# Worked example: product of resistivity and mean free path, linear thermal expansion coefficient at 300 K, density and Poisson's ratio of crystals of the Cu3Au type

The product of resistivity and mean free path, linear thermal expansion coefficient at 300 K, density and Poisson's ratio of 7 crystals of the Cu3Au type were calculated with PBEsol in VASP, and the results are collected in the following table.

```
crystal  resistivity × mean free path (×10⁻¹⁶ Ω m²)  linear thermal expansion at 300 K (×10⁻⁶/K)  density (g/cm³)  Poisson's ratio
Pt3Sn                                         30.53                                           12            18.19           0.3636
LiAu3                                         13.19                                           15            15.71           0.3755
Li3Cu                                         10.76                                           35             2.38           0.3077
Cu3Rh                                          8.41                                           12            10.16           0.3809
LiAg3                                          9.16                                           19             8.62           0.3422
NaPb3                                          9.57                                           24             9.39           0.3455
LiCu3                                          7.88                                           17             7.17           0.3226
```

- As a rule, though not without exceptions, a larger linear thermal expansion coefficient at 300 K goes together with a lower Poisson's ratio in this table.
- NaPb3 and LiCu3 go against this tendency. NaPb3 has the larger linear thermal expansion coefficient at 300 K (24 ×10⁻⁶/K against 17 ×10⁻⁶/K), yet its Poisson's ratio is higher: 0.3455 against 0.3226.
- No steady trend in the linear thermal expansion coefficient at 300 K appears in the series LiCu3 17 ×10⁻⁶/K, LiAg3 19 ×10⁻⁶/K, LiAu3 15 ×10⁻⁶/K, even though only one element descends its group of the periodic table.